# Worked example: effective electron mass and minimum direct gap of crystals of space group R3

The following table contains calculated values of effective electron mass and minimum direct gap for 8 crystals of space group R3. The calculations were carried out in SIESTA with PBEsol+U. Before these calculations, the crystal structures had been relaxed with PBE.

| crystal | electron mass (mₑ) | minimum direct gap (eV) |
|---|---|---|
| Mg2TiGeO6 | 1.29 | 3.4 |
| Li2WSnO6 | 0.74 | 2.7 |
| Mg2SiSnO6 | 0.35 | 3.3 |
| Mg2HfSiO6 | 0.52 | 4.8 |
| Mg2ZrSiO6 | 0.88 | 4.6 |
| Ti2ZnGeO6 | 1.76 | 2.2 |
| TiCd2GeO6 | 0.31 | 2.2 |
| Mg2TiSiO6 | 2.07 | 3.9 |

If the effective electron mass and the minimum direct gap of the crystals are compared, no clear pattern is found.